## Distance to the site's neighbours and change in volume per atom of point defects in crystals that contain nitrogen

This table lists the distance to the site's neighbours and change in volume per atom of 13 point defects in crystals that contain nitrogen, which I calculated with PET-MAD-S 1.6 in UPET.

```
crystal   crystal structure                                           defect  mean distance to neighbours (Å)  change in volume (%)
Sn3P2N2              P2_1/m                        C-doped, cell of 28 atoms                           2.4057                -4.157
AlGaAsN                P3m1                        P-doped, cell of 36 atoms                           2.3018                -0.741
ZrTiN2                 C2/m                                         11.1% Hf                           2.2153                -0.267
Ti2CN                  R-3m                                          14.3% O                           2.2117                -0.158
NbMoCN                 P3m1                                          11.1% O                           2.2580                 0.226
Ti2N               I4_1/amd                        F-doped, cell of 30 atoms                           2.1735                 0.393
ZrN               rock salt                        F-doped, cell of 32 atoms                           2.4754                 1.029
Ta8N5                P4/mmm                                         6.25% Sb                           2.2595                 1.591
BN                    I-4m2  6.25% Si, −2% biaxial strain in the (001) plane                           1.6689                 1.651
ScAlGaN3               I4mm                       Cd-doped, cell of 30 atoms                           2.2947                 2.592
Al3B4PN6               Imm2                                          16.7% C                           1.6719                 3.043
Hf3NbN4               Pm-3m                                         6.25% Se                           2.5232                 4.506
W2MoN3               Pmn2_1                                          16.7% O                           2.2056                 6.459
```

The distance to the site's neighbours and the change in volume per atom appear unrelated in this set of crystals. In this table W2MoN3 with 16.7% O reaches the largest change in volume per atom, 6.459 %, while C-doped Sn3P2N2 has the smallest change in volume per atom, -4.157 %.